Formation energies of crystals that contain ruthenium

We calculate the formation energies of 8 crystals that contain ruthenium with PBEsol, using VASP, and collect the results in the table below. The mean atomic mass needs no calculation, since the formula fixes it.

\begin{tabular}{lrr}
\hline
crystal & mean atomic mass (u) & formation energy (eV/atom) \\
\hline
CoNiPtRu (Pmm2) & 103.44 & 0.0385 \\
RhRu5 (R32) & 101.38 & -0.0001 \\
Ir6Ru (C2/m) & 179.20 & -0.0185 \\
V4Ru4N (Imm2) & 69.12 & -0.1916 \\
V3Ru (Cmcm) & 63.47 & -0.2950 \\
CoPd2RuSi8 (P4mm) & 49.79 & -0.3951 \\
Ni4Ru4Si5Ge3 (Pm) & 62.34 & -0.5139 \\
Nb3RuO8 (Immm) & 42.32 & -2.3618 \\
\hline
\end{tabular}

For formation energy, the values run between -2.3618 eV/atom for Nb3RuO8 and 0.0385 eV/atom for CoNiPtRu. The table shows a tendency for mean atomic mass and formation energy to rise together. Compare Ir6Ru with CoNiPtRu: Ir6Ru has the higher mean atomic mass, 179.20 u against 103.44 u, while its formation energy of -0.0185 eV/atom is lower than the 0.0385 eV/atom of CoNiPtRu.